Crystals of four elements: maximum zone-centre phonon frequency without LO shift and bulk modulus

This section reports maximum zone-centre phonon frequency without LO shift and bulk modulus of 18 crystals of four elements, computed with SevenNet-l3i5 in SevenNet 0.13.0.

```
crystal     structure  max. phonon at Γ, no LO shift (cm⁻¹)  bulk modulus (GPa)
ScFeBi2O6          R3                                612.74                 104
Nb4TlO5F       P4/mmm                                512.86                 118
Fe2BiSbO6          R3                                695.53                 115
MnCoNi2B4          Pm                                716.04                 279
Hf2TiCN2         Imm2                                601.11                 240
Hf2Ta2NbC5       R-3m                                668.12                 280
LuYBi2O6         P3m1                                491.80                 125
TmAg2B2C       I4/mmm                               1631.13                 150
La2TiFeO6      P4/mmm                                694.87                 142
CuAgHgI4         P222                                133.63                  13
PdPtSiGe       Pmc2_1                                353.11                 139
Ti2Nb3WN6        P3m1                                606.83                 239
TiAlPtRu         P4mm                                376.94                 241
Ba2SrHf3O9     P4/mmm                                747.99                 160
BaSr2Ru3O9       Cmmm                                564.28                 164
ZrGe2S2O4          P1                                787.68                  35
ScFe2RuO6          R3                                599.23                 171
WMo2Si2Ge4       C2/m                                384.37                 188
```

Of the crystals listed, Hf2Ta2NbC5 has the highest bulk modulus, at 280 GPa, and CuAgHgI4 the lowest, at 13 GPa. No clear relation between the maximum zone-centre phonon frequency without LO shift and the bulk modulus is apparent in this table. Splitting the table by whether the crystals contain hafnium gives mean bulk moduli of 227 GPa for those 3 crystals and 148 GPa for the others.

It is not shown here that all of these crystals are obtainable. Several may exist only on paper.